This table lists the volume per atom, density of states near the Fermi level and density of 10 crystals of space group R-3m, as calculated with r2SCAN in VASP 6.6.1.

| crystal | volume per atom (Å³) | DOS within 0.2 eV of the Fermi level (states/eV per atom) | density (g/cm³) |
|---|---|---|---|
| TiAl | 16.60 | 1.0 | 3.744 |
| MgCd | 21.67 | 0.4 | 5.238 |
| NaMoO2 | 10.28 | 0.3 | 6.094 |
| LaNi2Si | 17.32 | 0.6 | 6.815 |
| ZnPbSe2 | 23.72 | 0.0 | 7.534 |
| HfVSi2 | 15.42 | 0.8 | 7.689 |
| CoPdO2 | 10.27 | 0.1 | 7.979 |
| Ac4CdHgGe2 | 31.36 | 0.8 | 9.043 |
| AlCu6Ir | 12.21 | 0.5 | 10.205 |
| Hf5Al2C3 | 15.71 | 0.2 | 10.382 |

Density of states near the Fermi level ranges from 0.0 states/eV per atom for ZnPbSe2 to 1.0 states/eV per atom for TiAl. There is no clear link between density of states near the Fermi level and density among these crystals.